**Crystals that contain scandium, calculated densities of states near the Fermi level**

Calculations with SCAN in VASP 6.6.1 gave densities of states near the Fermi level for 9 crystals that contain scandium, as tabulated below. Structural relaxation was done separately, with PBE, before these runs. The mean atomic mass needs no calculation. It is fixed by the formula.

\begin{tabular}{lrrr}
\hline
crystal & structure & DOS within 0.2 eV of the Fermi level (states/eV per atom) & mean atomic mass (u) \\
\hline
Sc2Pb & P6\_3/mmc & 1.6 & 99.04 \\
Sc2Tl & P6\_3/mmc & 1.3 & 98.10 \\
Sc2Al & P6\_3/mmc & 1.1 & 38.96 \\
YbScSi2 & Amm2 & 0.5 & 68.54 \\
KScNb2O6 & P4/mmm & 0.5 & 36.59 \\
ScRuBi2O6 & R3 & 0.4 & 66.00 \\
ScBP2 & C2/m & 0.3 & 29.43 \\
La2ScFeO6 & P4/mmm & 0.1 & 47.46 \\
Sc5PN4 & C2/m & 0.1 & 31.18 \\
\hline
\end{tabular}

Mean atomic mass and density of states near the Fermi level tend to rise together: where mean atomic mass is higher, density of states near the Fermi level is usually higher. Compare ScRuBi2O6 and Sc2Al: ScRuBi2O6 has the higher mean atomic mass (66.00 u, 38.96 u), yet its density of states near the Fermi level of 0.4 states/eV per atom is lower than that of Sc2Al, 1.1 states/eV per atom.